**Substitution energy and maximum atomic spin moment of point defects in crystals that contain nitrogen**

Calculated values, PBEsol in ABINIT: substitution energy and maximum atomic spin moment for 6 point defects in crystals that contain nitrogen, one row per crystal.

```
crystal,crystal structure,defect,substitution energy (eV),max. spin moment of an atom (μB)
Al3GaB2N6,Cm,"Sn-doped, cell of 36 atoms",5.88,0.169
Si5GeN8,Pm,"S-doped, cell of 28 atoms",4.76,0.123
Si3N4,P31c,"C-doped, cell of 28 atoms",4.16,0.528
ScAl2GaN4,P3m1,"Zn-doped, cell of 32 atoms",4.12,0.299
Ge3Sn3N8,R3,"C-doped, cell of 28 atoms",2.97,0.519
Si3Ge3N8,P-6,"C-doped, cell of 28 atoms",2.85,0.531
```

On the whole the substitution energy falls as the maximum atomic spin moment rises, with some exceptions. I note Sn-doped Al3GaB2N6 as an exception. Against S-doped Si5GeN8, it has the larger maximum atomic spin moment (0.169 μB against 0.123 μB), while its substitution energy is higher (5.88 eV against 4.76 eV). The defects here are neutral. Their energies refer to exchanging atoms with the pure elements.